We look at 16 crystals that contain oxygen. The table gives their elastic constant C44, formation energy and elastic constant C13. The values were calculated in MACE with MACE-MPA-0.

| crystal | structure | C44 (GPa) | formation energy (eV/atom) | C13 (GPa) |
|---|---|---|---|---|
| Ba3CaSb2O | P4/mmm | 0.6 | −1.191 | 13 |
| YAl2BO6 | R32 | 2.6 | −2.772 | 54 |
| LiYSO | P3m1 | 14.9 | −2.342 | 24 |
| Sr4As2O | I4/mmm | 22.9 | −1.650 | 26 |
| CaZn5O6 | P31m | 31.2 | −1.802 | 89 |
| SrPtTeO6 | P312 | 32.0 | −1.614 | 51 |
| MgCdSn2O6 | R3 | 42.4 | −1.912 | 75 |
| Ba3Ta2PbO9 | P-3m1 | 42.4 | −2.849 | 80 |
| HfSi2SnO8 | I-4 | 57.8 | −2.730 | 140 |
| BaSi3GeO9 | P-6c2 | 60.4 | −2.805 | 80 |
| Ca2ZrTiO6 | P4/mmm | 68.0 | −3.203 | 89 |
| CsLiNb2O6 | P4/mmm | 69.5 | −2.391 | 76 |
| NbO2 | rutile | 69.7 | −2.591 | 191 |
| SrSn2PbO6 | P4/mmm | 76.5 | −1.924 | 80 |
| TiSnPb2O6 | P4/mmm | 80.2 | −1.971 | 106 |
| IrO2 | rutile | 99.9 | −0.936 | 193 |

As a rule, the elastic constant C44 is higher in the crystals whose elastic constant C13 is higher. The rule is not strict. Not every pair follows the trend. Take HfSi2SnO8 and SrSn2PbO6, with an elastic constant C13 of 140 GPa and 80 GPa. The elastic constant C44 values are 57.8 GPa and 76.5 GPa. So the elastic constant C44 of HfSi2SnO8 is lower, against the trend. Likewise, CaZn5O6 does not follow the trend when set beside CsLiNb2O6. It has a higher elastic constant C13 (89 GPa against 76 GPa). Yet its elastic constant C44 is lower (31.2 GPa against 69.5 GPa). IrO2 has the highest elastic constant C13 in the table, 193 GPa. The lowest elastic constant C13 belongs to Ba3CaSb2O, with 13 GPa.